**Crystals that contain sulfur: maximum instantaneous d-shell moment and maximum lasting d-shell moment**

Here are 11 crystals that contain sulfur. Their maximum instantaneous d-shell moment and maximum lasting d-shell moment were calculated with PBEsol+DMFT in w2dynamics. The crystal structures used here were relaxed with r2SCAN+D3(BJ) first. DMFT describes the paramagnet at 600 K. Mean atomic masses are from the formulas, not from the runs.

| crystal | max. instantaneous moment of a d shell (μB) | mean atomic mass (u) | max. lasting moment of a d shell (μB) |
|---|---|---|---|
| TaNbS4 (C2/m) | 1.69 | 67.02 | 0.240 |
| ZrTiSe2S4 (Pm) | 1.48 | 53.16 | 0.000 |
| WMo3S8 (Imm2) | 1.72 | 60.68 | 0.035 |
| WMo3Se6S2 (Cm) | 1.75 | 84.14 | 0.033 |
| VWS4 (Cm) | 1.80 | 60.50 | 0.279 |
| Zr2TiVS8 (P-3m1) | 1.90 | 44.81 | 0.930 |
| Nb2WS6 (P-6m2) | 1.69 | 62.45 | 0.225 |
| RuS4 (C2/c) | 1.53 | 45.86 | 0.106 |
| VP2S6 (R3) | 1.98 | 33.92 | 1.194 |
| ZrTiS6 (Pm) | 1.48 | 41.43 | 0.000 |
| TaNbS4 (Pm) | 1.69 | 67.02 | 0.254 |

The 3 crystals that contain vanadium have a mean maximum instantaneous d-shell moment of 1.89 μB, the others 1.63 μB. The maximum instantaneous d-shell moment and the maximum lasting d-shell moment tend to move together: larger maximum instantaneous d-shell moment, larger maximum lasting d-shell moment. WMo3Se6S2 and TaNbS4 (C2/m) go against this: WMo3Se6S2 has the larger maximum instantaneous d-shell moment (1.75 μB vs 1.69 μB), yet its maximum lasting d-shell moment is smaller (0.033 μB vs 0.240 μB). Nb2WS6 and WMo3S8 go against the trend too. The maximum instantaneous d-shell moment is larger for WMo3S8 (1.72 μB against 1.69 μB), but the maximum lasting d-shell moment of WMo3S8 is smaller (0.035 μB against 0.225 μB).